The band gap and volume per atom shown in the table for 12 crystals of space group R-3c are not measured but computed, using LDA as implemented in GPAW.

```
crystal  band gap (eV)  volume per atom (Å³)
Ag2Cl3             0.0                 20.91
NbAl5              0.0                 15.71
Cu2Cl3             0.0                 16.92
Li2Cl3             0.0                 17.32
CdSe3C             0.2                 21.83
LuBS3              1.9                 19.77
MgGeO3             2.4                 10.47
AlGaO3             2.8                  9.08
GaBO3              4.2                  8.50
MgCO3              5.0                  8.93
LuBO3              5.1                 10.88
YAlO3              5.1                  9.79
```

Of all the crystals in the table, CdSe3C has the largest volume per atom, at 21.83 Å³, whereas GaBO3 has the smallest volume per atom, at 8.50 Å³. As a tendency, the crystals whose volume per atom is larger show a smaller band gap, even if a few do not fit. Compare LuBS3 with NbAl5: LuBS3 has the larger volume per atom, 19.77 Å³ against 15.71 Å³, while its band gap of 1.9 eV is larger than the 0.0 eV of NbAl5. A close similarity in volume per atom does not guarantee one in band gap. AlGaO3 (9.08 Å³) and MgCO3 (8.93 Å³) are a case in point, with a band gap of 2.8 eV and 5.0 eV.